**Computed longitudinal speed of sound, density, bulk modulus and elastic constant C13 for crystals of space group P3m1**

For 6 crystals of space group P3m1, we calculated the longitudinal speed of sound, density, bulk modulus and elastic constant C13. The calculations used PET-OMat-S and were carried out in UPET.

| crystal | longitudinal speed of sound (km/s) | density (g/cm³) | bulk modulus (GPa) | C13 (GPa) |
|---|---|---|---|---|
| Zn2HgTe3 | 3.177 | 6.19 | 39 | 23 |
| ZnCrSe2 | 3.820 | 4.75 | 54 | 42 |
| HgSnN2 | 4.099 | 8.50 | 98 | 62 |
| Mg3HgSeS3 | 4.432 | 3.73 | 51 | 36 |
| ScGaInN3 | 6.650 | 6.56 | 179 | 85 |
| Ti3Al2Mo3C4 | 7.511 | 5.90 | 179 | 126 |

Crystals that contain mercury number 3 here. They have a mean bulk modulus of 63 GPa, while the others have one of 137 GPa. Crystals with a higher elastic constant C13 tend to have a higher bulk modulus as well.